**Calculated density of states near the Fermi level and formation energy of crystals that contain tantalum**

The density of states near the Fermi level and formation energy of 12 crystals that contain tantalum were calculated with LDA in VASP 6.6.1, and the results are collected in the following table.

| crystal | structure | DOS within 0.2 eV of the Fermi level (states/eV per atom) | formation energy (eV/atom) |
|---|---|---|---|
| TiTaPb2O6 | P4/mmm | 0.28 | −2.58 |
| TaVCrC | P-3m1 | 0.74 | −0.09 |
| Ta5Nb | Pmmm | 1.04 | 0.18 |
| TaNbN2 | P3m1 | 0.25 | −1.10 |
| TiTaCrC | P-3m1 | 0.93 | −0.15 |
| TaC | WC type | 0.78 | −0.24 |
| TaAl2Ni | I-4m2 | 0.75 | −0.22 |
| TaVSiC | R3m | 0.87 | −0.44 |
| TaNbWC3 | P3m1 | 0.39 | −0.38 |
| TaInRu2 | Heusler | 0.15 | −0.32 |
| Sr2TiTaO6 | P4/mmm | 0.19 | −3.49 |
| TaNbC2 | P-3m1 | 0.47 | −0.22 |

Density of states near the Fermi level and formation energy are positively correlated in this set: crystals whose density of states near the Fermi level is higher mostly have a higher formation energy. One exception concerns TaVSiC and TaNbC2. The density of states near the Fermi level is higher for TaVSiC (0.87 states/eV per atom) than for TaNbC2 (0.47 states/eV per atom), whereas the formation energy is lower for TaVSiC (−0.44 eV/atom) than for TaNbC2 (−0.22 eV/atom). The comparison of TiTaPb2O6 with TaInRu2 also departs from the trend. Although the density of states near the Fermi level of TiTaPb2O6 is higher (0.28 states/eV per atom compared with 0.15 states/eV per atom), its formation energy of −2.58 eV/atom is lower than the −0.32 eV/atom found for TaInRu2. The mean formation energy is −2.07 eV/atom for the 3 crystals that contain titanium and −0.31 eV/atom for all other crystals in the table.